### Calculated formation energies of crystals of space group C2/m

Calculations with PBE, carried out in SIESTA, provided the formation energies of the 10 crystals of space group C2/m given in the table. The column for the mean atomic mass contains no calculated results, since this quantity is determined by the formula.

\begin{tabular}{lrr}
\hline
crystal & mean atomic mass (u) & formation energy (eV/atom) \\
\hline
W2Mo5 & 121 & -0.0014 \\
RbLuAg8Sb4 & 115 & -0.1210 \\
KLuAg8Sb4 & 112 & -0.1420 \\
NaLuAg8Sb4 & 111 & -0.1461 \\
NbMo2Si6 & 50 & -0.5002 \\
Nb2As3P & 74 & -0.5547 \\
Nb4C3N2 & 48 & -0.5924 \\
Hf2VC3 & 74 & -0.7660 \\
ZrTa2C3 & 82 & -0.8228 \\
HfZnO3 & 58 & -2.6716 \\
\hline
\end{tabular}

The formation energy ranges from −2.6716 eV/atom for HfZnO3 to −0.0014 eV/atom for W2Mo5. The mean atomic masses and formation energies in the table are broadly correlated: crystals with a higher mean atomic mass mostly show a higher formation energy. One deviation from the trend is found when ZrTa2C3 is compared with NbMo2Si6: with a higher mean atomic mass (82 u against 50 u), ZrTa2C3 nevertheless has a formation energy that is lower (−0.8228 eV/atom against −0.5002 eV/atom). Another deviation is observed for HfZnO3 and Nb4C3N2. The higher mean atomic mass is obtained for HfZnO3 (58 u, against 48 u for Nb4C3N2), but the formation energy of HfZnO3, −2.6716 eV/atom, is lower than the value of −0.5924 eV/atom obtained for Nb4C3N2. Descending the group in the series NaLuAg8Sb4 −0.1461 eV/atom, KLuAg8Sb4 −0.1420 eV/atom, RbLuAg8Sb4 −0.1210 eV/atom leads to a higher formation energy at every step.